## Calculated Poisson's ratio, shear modulus, bulk modulus and formation energy of crystals of space group C2/m

The Poisson's ratio, shear modulus, bulk modulus and formation energy shown here for 11 crystals of space group C2/m are calculated values. MACE 0.3.16 was used, with MACE-MPA-0 as the method.

| crystal | Poisson's ratio | shear modulus (GPa) | bulk modulus (GPa) | formation energy (eV/atom) |
|---|---|---|---|---|
| Pb6Se5S | 0.29 | 22.0 | 44 | -0.57 |
| Ca4SeCI2 | 0.24 | 22.7 | 35 | -1.16 |
| CdSnO3 | 0.38 | 25.6 | 95 | -1.51 |
| Ba2SrSi6 | 0.27 | 30.2 | 55 | -0.35 |
| Y2HfTiO7 | 0.35 | 36.6 | 113 | -3.58 |
| Ta4Co7Cu | 0.35 | 75.8 | 231 | -0.17 |
| Co3Cu | 0.29 | 88.2 | 184 | 0.10 |
| Ta4Ru2N3 | 0.33 | 90.2 | 235 | -0.63 |
| Fe2CoNi4Pd | 0.29 | 94.9 | 195 | -0.03 |
| TaNbC2 | 0.27 | 199.4 | 359 | -0.60 |
| WMo2N3 | 0.28 | 218.2 | 431 | -0.33 |

In this table, formation energy and Poisson's ratio do not appear to be related in any clear way. Of all crystals in the table, Ca4SeCI2 has the lowest Poisson's ratio (0.24) and CdSnO3 the highest (0.38).

Whether every one of these crystals can actually be made is not shown by such calculations, and some are known only on paper.